### Electronic permittivity and minimum direct gap of crystals of three elements

We calculated the electronic permittivity and minimum direct gap for 15 crystals of three elements, using PBEsol in VASP, and collected the results in the table that follows. We didn't calculate the mean atomic mass. You can read it off the chemical formula.

\begin{tabular}{lrrrr}
\hline
crystal & structure & electronic relative permittivity & minimum direct gap (eV) & mean atomic mass (u) \\
\hline
VCu3S4 & P-43m & 7.48 & 1.408 & 46.2 \\
HgAs2O6 & P-31m & 5.01 & 1.420 & 49.6 \\
Ca4Te3Se & Pm-3m & 6.65 & 1.454 & 77.8 \\
Na2ZnSe2 & Ibam & 5.18 & 1.833 & 53.9 \\
Al2MoO6 & P-31m & 6.41 & 2.195 & 27.3 \\
Ba2MgO3 & P-3m1 & 4.43 & 2.289 & 57.8 \\
YAlN2 & R3m & 6.55 & 2.490 & 36.0 \\
HfTi3O8 & Amm2 & 6.00 & 3.002 & 37.5 \\
Mg2GeO4 & spinel & 3.38 & 3.232 & 26.5 \\
K3IBr2 & P-6m2 & 2.74 & 3.463 & 67.3 \\
ScAsO4 & I4\_1/amd & 4.24 & 3.636 & 30.6 \\
Zr3HfO8 & P-43m & 5.55 & 4.162 & 48.3 \\
ZrSi3O8 & Fmm2 & 2.18 & 4.961 & 25.3 \\
Li2SnF6 & P-31m & 2.28 & 5.183 & 27.4 \\
AlBO3 & R-3c & 3.25 & 5.881 & 17.2 \\
\hline
\end{tabular}

If you sort by minimum direct gap, the electronic permittivities tend to drop as you go, so a larger minimum direct gap mostly goes with a lower electronic permittivity. An exception is YAlN2: its minimum direct gap is larger than that of HgAs2O6 (2.490 eV against 1.420 eV), yet its electronic permittivity is higher (6.55 against 5.01). VCu3S4 comes out with the highest electronic permittivity in the table, 7.48, while ZrSi3O8 has the lowest, 2.18.